### Computed Young's modulus and density for crystals that contain tellurium

The following 10 crystals that contain tellurium are shown with Young's modulus and density. The calculations used r2SCAN and were run in the unnamed plane-wave code.

```
crystal      structure  Young's modulus (GPa)  density (g/cm³)
KNaAl2Te4         I422                  32.85            4.172
InCuTeS             P1                  60.87            5.511
ZnTe            P6_222                  76.67            6.183
Na3TlTe3         Pm-3m                  18.16            4.440
Nb3Te4          P6_3/m                  95.05            7.068
OsTeSe          Pmn2_1                 222.59           10.510
Cd4TeSe3          P3m1                  39.45            5.559
FeTeSe          Pmn2_1                 205.41            7.717
In2Ag2TeSe3       Fmm2                  37.67            5.714
ZnCd3Te2Se2       Cmm2                  45.17            5.599
```

At 222.59 GPa, the Young's modulus of OsTeSe is the highest here. The Young's modulus of Na3TlTe3, 18.16 GPa, is the lowest. In general, the higher the Young's modulus, the higher the density. This does not hold for InCuTeS and In2Ag2TeSe3. InCuTeS has the higher Young's modulus of the two, 60.87 GPa against 37.67 GPa. Its density of 5.511 g/cm³ is lower than the 5.714 g/cm³ of In2Ag2TeSe3.